Each row is one of 14 crystals that contain tellurium. The columns hold volume per atom and minimum direct gap. The values come from rVV10 calculations run in the unnamed plane-wave code.

```json
[
  {"crystal": "CdPbTe2 (P6_3mc)", "volume per atom (Å³)": 37.533, "minimum direct gap (eV)": 0.95},
  {"crystal": "W2TeSe3 (Imm2)", "volume per atom (Å³)": 22.784, "minimum direct gap (eV)": 0.92},
  {"crystal": "Te6H2C7 (P-1)", "volume per atom (Å³)": 20.935, "minimum direct gap (eV)": 0.41},
  {"crystal": "Bi3SbTe6 (Cm)", "volume per atom (Å³)": 35.673, "minimum direct gap (eV)": 0.16},
  {"crystal": "ScGeSbTe4 (R3m)", "volume per atom (Å³)": 31.218, "minimum direct gap (eV)": 0.19},
  {"crystal": "W2TeSe3 (C2/m)", "volume per atom (Å³)": 22.799, "minimum direct gap (eV)": 1.13},
  {"crystal": "Ge2TeSe (Pmc2_1)", "volume per atom (Å³)": 27.742, "minimum direct gap (eV)": 0.55},
  {"crystal": "GeTe (wurtzite)", "volume per atom (Å³)": 35.737, "minimum direct gap (eV)": 1.20},
  {"crystal": "Al2TeSe (R3m)", "volume per atom (Å³)": 28.771, "minimum direct gap (eV)": 0.95},
  {"crystal": "ZnSnTe2 (P-6m2)", "volume per atom (Å³)": 37.438, "minimum direct gap (eV)": 0.58},
  {"crystal": "MoTeSe (Pnma)", "volume per atom (Å³)": 24.283, "minimum direct gap (eV)": 0.94},
  {"crystal": "Sc4GeTe7 (P-3m1)", "volume per atom (Å³)": 30.309, "minimum direct gap (eV)": 1.04},
  {"crystal": "W3Te5S (Cm)", "volume per atom (Å³)": 25.592, "minimum direct gap (eV)": 0.94},
  {"crystal": "MoTe4Br (P-1)", "volume per atom (Å³)": 31.222, "minimum direct gap (eV)": 0.71}
]
```

No clear trend links minimum direct gap and volume per atom in these data. The volume per atom ranges from 20.935 Å³ for Te6H2C7 to 37.533 Å³ for CdPbTe2.